For 10 crystals of space group P3m1 I have put together the band gaps below. None of these numbers are measured. They come from LAK calculations run in VASP 6.6.1. Before these calculations, the structures were relaxed with PBEsol, which is a different method from the one used for the values here. Only the mean atomic mass is not a calculated value here. It is taken from the formula of each crystal.

| crystal | mean atomic mass (u) | band gap (eV) |
|---|---|---|
| Mg3Zn3Se5S | 58.00 | 2.8 |
| Zn3CdO4 | 46.57 | 0.7 |
| Y3ScIn4B4N12 | 40.93 | 0.6 |
| Al2Ga2Sb3P | 73.71 | 0.5 |
| HfSiGe2 | 87.96 | 0.2 |
| SnGeSiC | 57.86 | 0.0 |
| Pd5Ru2Si2Ge2 | 85.06 | 0.0 |
| TiVMoN3 | 39.46 | 0.0 |
| Al2B2SbN3 | 29.92 | 0.0 |
| AuBiTe2 | 165.29 | 0.0 |

There is no clear pattern linking the band gap to the mean atomic mass in these data.